Minimum direct gap, electron affinity and ionisation energy of films with (110) faces

Using the unnamed code with PBE, the minimum direct gap, electron affinity and ionisation energy were calculated for 14 films with (110) faces. The table shows the results.

| crystal | crystal structure | film | minimum direct gap (eV) | electron affinity (eV) | ionisation energy (eV) |
|---|---|---|---|---|---|
| GeO2(110) | rutile | 12.7 Å | 1.320 | 6.55 | 7.875 |
| InAs(110) | zinc blende | 19.6 Å | 0.270 | 4.55 | 4.822 |
| InP(110) | zinc blende | 6.3 Å | 1.149 | 4.48 | 5.225 |
| InCuSe2(110) | I-42d | 6.2 Å | 0.934 | 4.34 | 5.155 |
| AgGaS2(110) | – | 8 Å, S at the surface | 1.712 | 4.32 | 5.957 |
| GaP(110) | zinc blende | 9.7 Å | 1.706 | 4.30 | 5.341 |
| ZnSe(110) | zinc blende | 18.3 Å | 1.486 | 4.19 | 5.675 |
| AlAgSe2(110) | I-42d | 8.5 Å | 1.787 | 4.06 | 5.750 |
| CdTe(110) | zinc blende | 7.0 Å | 1.469 | 3.82 | 5.292 |
| AlN(110) | zinc blende | 12.4 Å | 2.952 | 2.98 | 5.645 |
| BaS(110) | rock salt | 11.4 Å | 1.721 | 2.02 | 3.740 |
| Rb2Se(110) | antifluorite | 23.0 Å | 1.605 | 1.84 | 3.372 |
| CaO(110) | rock salt | 13.7 Å | 2.230 | 1.43 | 3.656 |
| C(110) | diamond | 11.4 Å, H-capped | 2.057 | 1.00 | 3.055 |

On the whole, the electron affinity is smaller where the minimum direct gap is larger. AgGaS2(110) goes against this tendency. Its minimum direct gap is larger than that of CdTe(110) (1.712 eV against 1.469 eV), yet its electron affinity, 4.32 eV, is larger than the 3.82 eV of CdTe(110).

Likewise, AlAgSe2(110) does not fit the pattern when set beside Rb2Se(110). Its minimum direct gap is larger (1.787 eV against 1.605 eV), yet the electron affinity of AlAgSe2(110) is larger than that of Rb2Se(110), 4.06 eV against 1.84 eV. The 3 crystals that contain indium have a mean minimum direct gap of 0.784 eV. For the others, the mean is 1.822 eV.